Crystals of space group R3m that contain carbon: mean nearest-neighbour distance and density

Here are 9 crystals of space group R3m that contain carbon. The columns show mean nearest-neighbour distance and density. These are calculated values. The method is PBE, and the program is VASP. The mean atomic mass is not a calculated result. It follows from the formula.

\begin{tabular}{lrrr}
\hline
crystal & mean nearest-neighbour distance (Å) & mean atomic mass (u) & density (g/cm³) \\
\hline
Ge2Sn3C9 & 1.8215 & 43.5 & 5.938 \\
HfSi6Ge3C4 & 2.0761 & 43.8 & 4.902 \\
Si5Ge3Sn3C5 & 2.0944 & 48.4 & 4.815 \\
TiWMoC2 & 2.1222 & 70.3 & 9.942 \\
NbWCN & 2.1595 & 75.7 & 11.518 \\
HfWMoC2 & 2.1599 & 96.5 & 12.561 \\
ZrWMoC2 & 2.1620 & 79.0 & 10.116 \\
Si5Sn2C & 2.2663 & 48.7 & 3.833 \\
K4PbTeC & 2.9968 & 71.9 & 2.673 \\
\hline
\end{tabular}

- The mean atomic mass tends to follow the mean nearest-neighbour distance. Crystals whose mean nearest-neighbour distance is larger mostly have a mean atomic mass that is higher.
- Si5Sn2C and NbWCN break this trend. Si5Sn2C has the larger mean nearest-neighbour distance of the two, 2.2663 Å against 2.1595 Å. Yet its mean atomic mass is lower: 48.7 u against 75.7 u.
- The same kind of exception appears with K4PbTeC and HfWMoC2. K4PbTeC has the larger mean nearest-neighbour distance of the two. It has 2.9968 Å, and HfWMoC2 has 2.1599 Å. The mean atomic mass of K4PbTeC is nonetheless lower. K4PbTeC has 71.9 u, and HfWMoC2 has 96.5 u.
- Compare TiWMoC2 with HfWMoC2. The mean nearest-neighbour distance is almost equal, 2.1222 Å against 2.1599 Å. The mean atomic mass is not: 70.3 u against 96.5 u.
- Among these crystals, K4PbTeC has the largest mean nearest-neighbour distance. Ge2Sn3C9 has the smallest one.